Screening iron-doped crystals by density of states near the Fermi level and maximum atomic spin moment

Here we give the density of states near the Fermi level and maximum atomic spin moment for 6 iron-doped crystals. These are calculated values, obtained with PBE in VASP.

```
crystal      crystal structure                      defect  DOS within 0.4 eV of the Fermi level (states/eV per atom)  max. spin moment of an atom (μB)
MnNi3               Cu3Au type  Fe-doped, cell of 32 atoms                                                      0.957                               3.3
AlNiCuRu                 F-43m  Fe-doped, cell of 32 atoms                                                      0.949                               2.8
Al2Ir                   P4/mmm  Fe-doped, cell of 24 atoms                                                      0.368                               2.7
Pd4Pt2Si2Ge               Amm2  Fe-doped, cell of 36 atoms                                                      0.292                               2.0
LuCu5                    F-43m  Fe-doped, cell of 24 atoms                                                      0.665                               2.8
LiPd2Sn                Heusler  Fe-doped, cell of 32 atoms                                                      0.432                               2.2
```

Sorting the table by density of states near the Fermi level shows the maximum atomic spin moment mostly increasing along with it. Compare Fe-doped LiPd2Sn and Fe-doped Al2Ir. The density of states near the Fermi level of Fe-doped LiPd2Sn (0.432 states/eV per atom) is higher than that of Fe-doped Al2Ir (0.368 states/eV per atom), but the maximum atomic spin moment of Fe-doped LiPd2Sn (2.2 μB) is smaller than that of Fe-doped Al2Ir (2.7 μB). Fe-doped Pd4Pt2Si2Ge and Fe-doped MnNi3 mark the lower and upper limits of the maximum atomic spin moment, with 2.0 μB and 3.3 μB respectively.